## Calculated densities of states near the Fermi level for crystals of three elements

For this part of the report we calculated the densities of states near the Fermi level of 13 crystals of three elements using PBE in SIESTA 5.4.2, and the results are collected in the table. The geometries were relaxed first, using PBEsol, and then kept fixed for these calculations. Unlike the other columns, the mean atomic mass is taken from the formula and not from the calculations.

```
crystal             DOS within 0.2 eV of the Fermi level (states/eV per atom)  mean atomic mass (u)
Co3PdSi4 (R3)                                                            0.42                 49.44
HfTa3Si4 (Pmm2)                                                          0.41                104.21
Pt2SiGe (Pmn2_1)                                                         0.23                122.72
CoCu3Sn4 (P-3m1)                                                         0.41                 90.55
ZnAgPt6 (P4/mmm)                                                         0.78                167.97
K2HgAs (P6_3/mmc)                                                        0.49                 88.43
Zr3Hf2N5 (I4/mmm)                                                        0.31                 70.07
LiTlFe2 (P6_3/mmc)                                                       0.79                 80.75
Li2ZnPt (P4/mmm)                                                         0.36                 68.59
HfFeGe (P-62m)                                                           0.58                102.32
CuAg2Sn (P2_1/m)                                                         0.24                 99.50
LiTiPd2 (Heusler)                                                        0.85                 66.91
Hf4C3N (Cmmm)                                                            0.16                 95.50
```

LiTiPd2 comes out with the highest density of states near the Fermi level in the table, 0.85 states/eV per atom, while Hf4C3N has the lowest, 0.16 states/eV per atom. We looked for a link between the mean atomic mass and the density of states near the Fermi level, but in this table there is no clear one.